### Table: defect formation energy and maximum shift of a host atom for point defects in crystals that contain iron

Here are the calculated defect formation energy and maximum shift of a host atom for 10 point defects in crystals that contain iron, obtained with MACE-MPA-0 in MACE 0.3.16.

```
crystal	crystal structure	defect	defect formation energy (eV)	max. shift of a host atom (Å)
FeCo2Si	Heusler	Fe-on-Co antisite, cell of 32 atoms	-0.04	0.014
FeNi3	Cu3Au type	H interstitial, cell of 33 atoms	-0.02	0.028
FeNi2Pd	P4/mmm	Ni-on-Fe antisite, cell of 32 atoms	0.33	0.009
FeRu2Sn	Heusler	Ru vacancy, cell of 31 atoms	0.58	0.140
Fe2Co3	I4/mmm	Co vacancy (14-fold site), cell of 24 atoms	1.49	0.092
Fe2NiPt	Cmmm	Ni vacancy, cell of 31 atoms	1.61	0.064
FeNi2Pt	Cmmm	Pt vacancy, cell of 31 atoms	2.02	0.086
BaAl9FeNi	P-6m2	Al interstitial, cell of 25 atoms	2.23	2.449
ZrFe2	cubic Laves	Zr-on-Fe antisite, cell of 24 atoms	2.53	0.098
FeSe2	Pnnm	Fe-on-Se antisite, cell of 24 atoms	3.29	0.104
```

There is a tendency for the maximum shift of a host atom to be larger in crystals whose defect formation energy is higher. The Pt vacancy in FeNi2Pt and the Ru vacancy in FeRu2Sn go against this. The defect formation energy of the Pt vacancy in FeNi2Pt is higher (2.02 eV against 0.58 eV), but its maximum shift of a host atom is smaller (0.086 Å against 0.140 Å). The defect formation energy is highest for the Fe-on-Se antisite in FeSe2 (3.29 eV) and lowest for the Fe-on-Co antisite in FeCo2Si (−0.04 eV).

The energies given are for neutral defects, and the atoms added or removed are exchanged with the pure elements.